## Density, formation energy and lattice parameter a calculated for crystals of space group P3m1 that contain carbon

In this example, 10 crystals of space group P3m1 that contain carbon are compared. Their density, formation energy and lattice parameter a were calculated with rSCAN, using VASP. Unlike the other values, the mean atomic mass is not a calculated result. It is taken from the formula.

```
crystal	density (g/cm³)	mean atomic mass (u)	formation energy (eV/atom)	a (Å)
HfMoCN	11.24	75	-0.7590	2.9866
TaNbCN	11.19	75	-0.8615	2.9964
NbMoSiC	7.17	57	-0.1934	3.0053
NbRuCN	8.46	55	-0.1426	2.9696
NbMoCN	8.28	54	-0.4866	2.9332
Si5Ge3PbC3	5.20	50	0.2689	3.2746
Si4Sn5C7	5.37	49	0.9291	3.0097
Ge3Sn2C7	5.78	45	1.0453	3.0548
Si5Ge3SnC3	4.53	43	0.2848	3.2489
MoSi3C4	4.34	29	-0.0597	3.0891
```

In general, the density tends to be lower where the lattice parameter a is larger. This is a tendency, not a strict rule. The trend does not hold everywhere. Compared with NbMoCN, HfMoCN has a larger lattice parameter a (2.9866 Å against 2.9332 Å), but its density is higher (11.24 g/cm³ against 8.28 g/cm³). If TaNbCN is compared with NbMoSiC, almost equal values of lattice parameter a are found, 2.9964 Å and 3.0053 Å. The density is clearly different, though: 11.19 g/cm³ and 7.17 g/cm³. The table can be split into the 3 crystals that contain germanium and the rest. The mean lattice parameter a is 3.1928 Å for the first group and 2.9986 Å for the second.